Listed here are 9 crystals of space group Amm2 together with their bulk modulus, shear modulus and Debye temperature. The calculations used PET-OMat-S as implemented in UPET.

```
crystal	bulk modulus (GPa)	shear modulus (GPa)	elastic Debye temperature (K)
Cd4TeSe2S	43	14.25	177.02
In2NiCu2Ag3	97	26.84	223.94
GaCu4Ag2Sn	97	28.52	241.37
Ca2CuGe	41	19.79	266.63
CoCu	167	64.18	397.53
TiNbAl3PtRu4	203	95.90	435.62
TaWMoP3	209	129.46	478.87
ZrHf2Cr3N6	217	112.58	534.51
VCr3B3C	297	202.14	923.63
```

As a rule, the entries with a higher Debye temperature are also those with a higher shear modulus. The trend does not hold for Ca2CuGe and In2NiCu2Ag3. Although the Debye temperature of Ca2CuGe is higher (266.63 K versus 223.94 K), its shear modulus is lower (19.79 GPa versus 26.84 GPa).